# Point defects in crystals that contain antimony: maximum shift of a host atom, defect formation energy and outward shift of the neighbours

Calculated here with PET-OMat-S in UPET 0.3.1: maximum shift of a host atom, defect formation energy and outward shift of the neighbours of 8 point defects in crystals that contain antimony, one row per crystal.

```
crystal     crystal structure                                               defect  max. shift of a host atom (Å)  defect formation energy (eV)  mean outward shift of neighbours (Å)
AlGa3Sb4                   Pm    Ga-on-Al antisite (site 2 of 2), cell of 32 atoms                            0.0                          0.01                                  0.00
AlGaIn2Sb4               P3m1                  Sb-on-Ga antisite, cell of 32 atoms                            0.2                          1.11                                  0.20
B2SbAs                    R3m  B vacancy (next to 3 As and 1 Sb), cell of 27 atoms                            0.2                          1.12                                  0.01
GaIn6Sb7                  R3m    In-on-Sb antisite (site 5 of 7), cell of 42 atoms                            0.0                          1.22                                 −0.01
Al3Ga4Sb7                 R3m    Sb-on-Ga antisite (site 4 of 4), cell of 42 atoms                            0.3                          1.57                                  0.26
Sb6Te8Se                   Cm           Sb vacancy (site 6 of 6), cell of 29 atoms                            0.2                          1.69                                  0.01
LaSbTe                 P4/nmm                  Sb-on-Te antisite, cell of 24 atoms                            0.0                          1.75                                  0.01
Al3SbAs2                 P3m1    Al-on-As antisite (site 4 of 4), cell of 36 atoms                            0.1                          3.17                                  0.08
```

Set side by side, maximum shift of a host atom and outward shift of the neighbours mostly move in the same direction, a larger maximum shift of a host atom going with a larger outward shift of the neighbours. An exception is the B vacancy in B2SbAs against the Al-on-As antisite in Al3SbAs2. Its maximum shift of a host atom is larger (0.2 Å against 0.1 Å), yet its outward shift of the neighbours is smaller (0.01 Å against 0.08 Å). Range of outward shift of the neighbours: from −0.01 Å for the In-on-Sb antisite in GaIn6Sb7 up to 0.26 Å for the Sb-on-Ga antisite in Al3Ga4Sb7.

These are neutral defects, with energies given for exchange of atoms with the pure elements.